The density of states near the Fermi level, work function, surface energy and mean nearest-neighbour distance given here for 7 films with (11-20) faces were obtained by calculation, using r2SCAN+SOC as implemented in the unnamed code.

```
crystal,crystal structure,film,DOS within 0.2 eV of the Fermi level (states/eV per atom),work function (eV),surface energy (J/m²),mean nearest-neighbour distance (Å)
Si6GeC(11-20),R3m,7.4 Å,0.190,5.055,1.4,2.16
MoP(11-20),WC type,8.1 Å,0.846,4.569,2.6,2.41
AgPtBi2(11-20),P-3m1,8.9 Å,0.515,4.355,0.6,2.78
V6Mo(11-20),R-3,11.1 Å,1.435,4.152,3.1,2.48
SrAlGe(11-20),P-6m2,8.6 Å,0.445,3.760,0.9,2.76
BaPdAs(11-20),P-6m2,10.8 Å,0.754,3.312,0.9,2.75
Zr2S(11-20),CdI2 type,14.1 Å,0.598,3.268,1.7,2.56
```

As a general tendency, the surface energy is lower where the mean nearest-neighbour distance is larger. Not every pair follows the trend. V6Mo(11-20), whose mean nearest-neighbour distance is larger than that of Si6GeC(11-20) (2.48 Å versus 2.16 Å), has a surface energy of 3.1 J/m², which is higher than the 1.4 J/m² found for Si6GeC(11-20). The highest surface energy in the table belongs to V6Mo(11-20), at 3.1 J/m². The lowest belongs to AgPtBi2(11-20), at 0.6 J/m².